### Crystals that contain cobalt and their calculated Debye temperature and bulk modulus

Table 1 gives calculated values of Debye temperature and bulk modulus for 8 crystals that contain cobalt. The calculations used MACE-MPA-0 and were run in MACE.

| crystal | structure | elastic Debye temperature (K) | bulk modulus (GPa) |
|---|---|---|---|
| CoPtSi | half-Heusler | 334.02 | 181.5 |
| ZrHfCoP | Pm | 353.34 | 139.0 |
| MnCoSb | I-4m2 | 357.84 | 116.1 |
| InCo4Ge3 | R3 | 367.67 | 139.1 |
| Co3Pd2 | C2/m | 397.22 | 183.7 |
| AlCoCu | Imma | 422.18 | 152.9 |
| NbCo6Mo | P4/mmm | 474.99 | 205.6 |
| Co3Tc | Imm2 | 485.61 | 236.4 |

Across the table, the bulk modulus is highest for Co3Tc and lowest for MnCoSb. The two values are 236.4 GPa and 116.1 GPa. In most cases, a higher bulk modulus goes with a higher Debye temperature. A counterexample is found in CoPtSi and MnCoSb. With 181.5 GPa against 116.1 GPa, CoPtSi has the higher bulk modulus. With 334.02 K against 357.84 K, its Debye temperature is still lower than that of MnCoSb.